The table below lists the maximum gap near the Fermi level and distance to the site's neighbours of 8 point defects in crystals that contain zinc, as I calculated them with r2SCAN in VASP.

\begin{tabular}{lrrrr}
\hline
crystal & crystal structure & defect & max. gap near the Fermi level (eV) & mean distance to neighbours (Å) \\
\hline
KZnF3 & cubic perovskite & 12.5\% Ga & 3.86 & 2.016 \\
ZnSiN2 & R-3m & Li-doped, cell of 28 atoms & 3.32 & 2.204 \\
ZnF2 & rutile & Hg-doped, cell of 48 atoms & 3.58 & 2.268 \\
MgZnO2 & P4/mmm & La-doped, cell of 32 atoms & 1.93 & 2.344 \\
ZnGeP2 & I-42d & 10\% Au & 1.18 & 2.397 \\
Zn5CdSe3S3 & P3m1 & 20\% Ga & 0.38 & 2.438 \\
ZnS & zinc blende & Br-doped, cell of 32 atoms & 2.55 & 2.669 \\
Zn2Cd3Te5 & Imm2 & 10\% Cl & 1.01 & 2.867 \\
\hline
\end{tabular}

In most pairs of crystals, the one with the larger maximum gap near the Fermi level has the smaller distance to the site's neighbours. One deviation concerns Br-doped ZnS and ZnGeP2 with 10% Au: with 2.55 eV against 1.18 eV, Br-doped ZnS has the larger maximum gap near the Fermi level, yet its distance to the site's neighbours, 2.669 Å, is larger than the 2.397 Å of ZnGeP2 with 10% Au. The distance to the site's neighbours of Zn2Cd3Te5 with 10% Cl, 2.867 Å, is the largest in the table, and that of KZnF3 with 12.5% Ga, 2.016 Å, is the smallest.